Calculated work function, mean nearest-neighbour distance and net spin moment per atom (method PBEsol, code unnamed) are tabulated for 7 films that contain tellurium.

| crystal | crystal structure | film | work function (eV) | mean nearest-neighbour distance (Å) | net moment per atom (μB) |
|---|---|---|---|---|---|
| CrIn2TeO8(010) | Cmmm | 10.3 Å | 6.10 | 1.948 | 0.17 |
| FeCoTe2(100) | Imm2 | 5.9 Å | 4.63 | 2.432 | 0.44 |
| Cr2Te3(11-20) | R-3 | 10.2 Å | 4.94 | 2.632 | 1.20 |
| Cr3Te4(110) | C2/m | 11.2 Å | 4.72 | 2.651 | 1.43 |
| CrTe(11-20) | NiAs type | 10.1 Å | 4.21 | 2.688 | 1.72 |
| Mn2TeSe(11-20) | R3m | 6.3 Å | 4.99 | 2.506 | 2.33 |
| Gd10Y5Au3Te12(001) | – | 9 Å, Gd at the surface | 3.16 | 2.929 | 2.40 |

Crystals with a larger work function tend to have a smaller mean nearest-neighbour distance. The trend does not hold for Cr2Te3(11-20) compared with FeCoTe2(100). With a work function of 4.94 eV against 4.63 eV, Cr2Te3(11-20) still has the larger mean nearest-neighbour distance, 2.632 Å against 2.432 Å. The work function ranges from 3.16 eV for Gd10Y5Au3Te12(001) to 6.10 eV for CrIn2TeO8(010).